**Crystals of space group R-3m that contain hydrogen: mean nearest-neighbour distance, band gap and density**

The table below lists the mean nearest-neighbour distance, band gap and density of 6 crystals of space group R-3m that contain hydrogen, all calculated with PBE in Quantum ESPRESSO.

| crystal | mean nearest-neighbour distance (Å) | band gap (eV) | density (g/cm³) |
|---|---|---|---|
| AgHF2 | 1.4918 | 1.7 | 4.07 |
| NaHF2 | 1.4501 | 6.8 | 2.04 |
| LiHF2 | 1.3740 | 8.0 | 2.15 |
| Ni2H | 1.8309 | 0.0 | 8.26 |
| Na2HCl | 2.6276 | 4.0 | 1.79 |
| Cs2HF | 3.1028 | 3.2 | 3.89 |

There is a general tendency in the table for a larger band gap to go along with a lower density. One exception is LiHF2. Its band gap of 8.0 eV is larger than the 4.0 eV of Na2HCl, but its density, at 2.15 g/cm³, is higher than that of Na2HCl, at 1.79 g/cm³. Of all the crystals in the table, LiHF2 has the largest band gap, at 8.0 eV, and Ni2H has the smallest, at 0.0 eV.

It is well known that PBE tends to give band gaps below the measured values.